Computed Fermi velocity and density of states near the Fermi level of crystals that contain bismuth

Here are 14 crystals that contain bismuth with their Fermi velocity and density of states near the Fermi level, calculated with PBEsol using FLEUR. Before these calculations, I relaxed the structures with PBE. Only the mean atomic mass is not a result of the calculations, since it follows from the formula.

```
crystal,mean Fermi velocity (×10⁵ m/s),mean atomic mass (u),DOS within 0.2 eV of the Fermi level (states/eV per atom)
LiCeBi (half-Heusler),0.94,118.7,3.07
NiPdBi2 (P-3m1),6.43,145.8,0.61
PdBi2 (I4/mmm),8.26,174.8,0.44
InBiN2 (P4/mmm),6.85,88.0,0.20
SnPbBiP (R3m),7.05,141.5,0.41
YBi (rock salt),6.99,148.9,0.15
AgBi2 (P6/mmm),9.05,175.3,0.46
InAgBi2 (Immm),8.59,160.2,0.49
InBi (P4/nmm),6.45,161.9,0.29
MnBi (NiAs type),5.28,132.0,0.50
ScBi (rock salt),6.07,127.0,0.20
Bi2TeC (Cm),4.43,139.4,0.16
Hg2BiCl (R3m),3.44,161.4,0.20
LuBi (rock salt),7.11,192.0,0.15
```

No clear link shows up between the density of states near the Fermi level and the mean atomic mass in this set.